## Table of density of states near the Fermi level, distance to the site's neighbours, substitution energy and change in volume per atom for germanium-doped crystals

The density of states near the Fermi level, distance to the site's neighbours, substitution energy and change in volume per atom given here for 11 germanium-doped crystals come from PBEsol calculations in the unnamed plane-wave code.

| crystal | crystal structure | defect | DOS within 0.4 eV of the Fermi level (states/eV per atom) | mean distance to neighbours (Å) | substitution energy (eV) | change in volume (%) |
|---|---|---|---|---|---|---|
| CoNiSi4 | P4/nmm | Ge-doped, cell of 48 atoms | 0.198 | 2.56 | 0.699 | 0.53 |
| AlP | NiAs type | Ge-doped, cell of 48 atoms | 0.218 | 2.59 | 1.616 | 0.77 |
| Al3Cu2 | P-3m1 | Ge-doped, cell of 30 atoms | 0.281 | 2.53 | 0.874 | 0.86 |
| Ga3Te4 | I4_1/amd | Ge-doped, cell of 28 atoms | 0.299 | 2.89 | 0.320 | 0.47 |
| CaSb2 | Cmcm | Ge-doped, cell of 24 atoms | 0.313 | 3.02 | 0.328 | -1.00 |
| AlPd | CsCl type | Ge-doped, cell of 32 atoms | 0.342 | 2.66 | 1.391 | 0.36 |
| HfTi3Si8 | C222 | Ge-doped, cell of 36 atoms | 0.361 | 2.70 | 0.265 | 0.48 |
| SrNiCuAs2 | I-4m2 | Ge-doped, cell of 25 atoms | 0.395 | 2.38 | 0.225 | -0.22 |
| WC | Immm | Ge-doped, −1.5% biaxial strain in the (110) plane, cell of 32 atoms | 0.474 | 2.44 | 3.653 | 3.52 |
| TiNiSi | Pnma | Ge-doped, cell of 24 atoms | 0.531 | 2.49 | 0.497 | 0.67 |
| Nb5Si3 | P6_3/mcm | Ge-doped, cell of 32 atoms | 0.663 | 2.80 | 0.368 | 0.38 |

The largest change in volume per atom belongs to Ge-doped WC (3.52 %), the smallest change in volume per atom to Ge-doped CaSb2 (-1.00 %). Change in volume per atom and substitution energy tend to rise together: a larger change in volume per atom mostly means a higher substitution energy. Ge-doped HfTi3Si8 is an exception: its change in volume per atom is larger than that of Ge-doped AlPd (0.48 % against 0.36 %), yet its substitution energy is lower (0.265 eV against 1.391 eV).

The energies given are for neutral defects, taking the pure elements as the source and sink of exchanged atoms.